Lattice thermal conductivity at 300 K and longitudinal speed of sound for a set of crystals that contain scandium

The table below lists the lattice thermal conductivity at 300 K and longitudinal speed of sound of 9 crystals that contain scandium, all calculated with PET-OMAD-S in UPET 0.3.1.

| crystal | structure | lattice thermal conductivity at 300 K (W/(m K)) | longitudinal speed of sound (km/s) |
|---|---|---|---|
| Y2Sc2InN5 | C2/m | 6 | 7.4 |
| YScN2 | Pmmn | 10 | 8.2 |
| YScAl2N4 | P2/m | 8 | 8.6 |
| ScAl2N3 | I-4m2 | 103 | 9.0 |
| Sc2GaIn2N5 | R-3m | 6 | 6.8 |
| ScAlN2 | P-4m2 | 95 | 8.6 |
| Sc3AlInN5 | R3m | 9 | 8.3 |
| ScTaO4 | C2/c | 4 | 5.8 |
| ScAl2GaN4 | P2/m | 10 | 9.1 |

The longitudinal speed of sound and the lattice thermal conductivity at 300 K tend to rise together: a higher longitudinal speed of sound mostly goes with a higher lattice thermal conductivity at 300 K. One case running against this is YScAl2N4, whose longitudinal speed of sound (8.6 km/s) exceeds that of YScN2 (8.2 km/s) while its lattice thermal conductivity at 300 K (8 W/(m K)) is lower than that of YScN2 (10 W/(m K)). Of the crystals listed, ScAl2N3 has the highest lattice thermal conductivity at 300 K (103 W/(m K)) and ScTaO4 the lowest (4 W/(m K)). Compare ScAl2N3 and ScAl2GaN4: their longitudinal speeds of sound are almost equal, at 9.0 km/s and 9.1 km/s, whereas their lattice thermal conductivities at 300 K differ markedly, at 103 W/(m K) and 10 W/(m K). The mean lattice thermal conductivity at 300 K is 45 W/(m K) among the 5 crystals that contain aluminium and 6 W/(m K) among those that do not.